## Calculated density, volume per atom and net spin moment per atom for crystals that contain caesium

For 6 crystals that contain caesium, the table gives the density, volume per atom and net spin moment per atom as calculated with LDA in GPAW.

| crystal | structure | density (g/cm³) | volume per atom (Å³) | net moment per atom (μB) |
|---|---|---|---|---|
| Cs2TlNiF6 | Fm-3m | 6.472 | 16.49 | 0.100 |
| Cs2TlFeF6 | Fm-3m | 5.895 | 18.03 | 0.500 |
| CsMnF3 | cubic perovskite | 5.383 | 15.11 | 1.000 |
| CsTiF3 | cubic perovskite | 5.369 | 14.71 | 0.400 |
| Cs2NaFeF6 | Fm-3m | 4.981 | 15.29 | 0.500 |
| CsCeO2 | P4/mmm | 5.960 | 21.25 | 0.059 |

- Cs2TlNiF6 has the highest density in the table, 6.472 g/cm³, and Cs2NaFeF6 has the lowest density, 4.981 g/cm³.
- Where the volume per atom is larger, the density tends to be higher too.
- Cs2TlFeF6 and Cs2TlNiF6 break the tendency. The volume per atom is larger for Cs2TlFeF6 (18.03 Å³, against 16.49 Å³), while the density is lower for Cs2TlFeF6 (5.895 g/cm³, against 6.472 g/cm³).
- The density follows from two numbers: the mean atomic mass and the volume per atom. Their ratio, in u per Å³, times 1.6605 gives the density in g/cm³.